For 8 point defects in crystals that contain silicon, the density of states near the Fermi level and change in volume per atom were determined by calculation. The method was r2SCAN+D3(BJ)-ATM and the code was the unnamed code.

| crystal | crystal structure | defect | DOS within 0.4 eV of the Fermi level (states/eV per atom) | change in volume (%) |
|---|---|---|---|---|
| NbSiC2 | P3m1 | Mo-doped, cell of 32 atoms | 0.29 | −0.9 |
| TaW2Si6 | C2/m | V-doped, cell of 45 atoms | 0.22 | −0.9 |
| Ti3IrSi4 | Pm | 25% Bi | 0.56 | 15.3 |
| WSiC2 | P3m1 | 16.7% Sc | 0.35 | 1.9 |
| TaV2MoSi4 | Pmm2 | 12.5% Zr | 0.56 | 2.5 |
| PdPtSi2 | P2_1/m | In-doped, −3% biaxial strain in the (010) plane, cell of 32 atoms | 0.20 | 1.3 |
| Si3C | Imm2 | 3.33% B | 0.09 | −2.4 |
| Si2GeSnC2 | Imm2 | B-doped, cell of 30 atoms | 0.17 | −0.8 |

A higher density of states near the Fermi level is, for the most part, accompanied by a larger change in volume per atom. One exception is Mo-doped NbSiC2 relative to In-doped PdPtSi2. The density of states near the Fermi level is 0.29 states/eV per atom for Mo-doped NbSiC2 and 0.20 states/eV per atom for In-doped PdPtSi2, but the change in volume per atom of Mo-doped NbSiC2, −0.9 %, is smaller than the 1.3 % of In-doped PdPtSi2.